Each row holds one of 9 films that contain aluminium. The columns give the electron affinity and minimum direct gap, calculated with PBE in GPAW 26.7.0. These calculations start from structures relaxed with PBEsol.

| crystal | crystal structure | film | electron affinity (eV) | minimum direct gap (eV) |
|---|---|---|---|---|
| AlHO2(001) | Pa-3 | 9.5 Å | 2.65 | 4.3 |
| AlGaO3(0001) | R-3 | 4.4 Å | 3.01 | 2.8 |
| AlN(10-10) | wurtzite | 5.4 Å | 3.09 | 2.7 |
| Al2Ga2AsP2Cl3(100) | – | 10 Å, As at the surface | 3.99 | 1.5 |
| Al2InAsP2(11-20) | P3m1 | 8.0 Å | 4.15 | 1.4 |
| AlInAsP(010) | Pm | 14.3 Å | 4.20 | 1.3 |
| Al2GaInP4(11-20) | P3m1 | 5.9 Å | 4.38 | 1.2 |
| InAlN2(11-20) | P3m1 | 8.3 Å | 4.24 | 1.0 |
| Al4Ga3In2N9(010) | – | 14 Å, In at the surface | 4.18 | 0.3 |

Crystals with a larger electron affinity mostly have a smaller minimum direct gap. This is a tendency, and exceptions occur. Al2GaInP4(11-20) and Al4Ga3In2N9(010) go against this tendency. Al2GaInP4(11-20) has the larger electron affinity of the two (4.38 eV against 4.18 eV). Yet its minimum direct gap is larger (1.2 eV against 0.3 eV).

For the 5 crystals that contain indium, the minimum direct gap averages 1.0 eV. For all others it averages 2.8 eV. The largest value of the minimum direct gap is 4.3 eV, for AlHO2(001). The smallest is 0.3 eV, for Al4Ga3In2N9(010).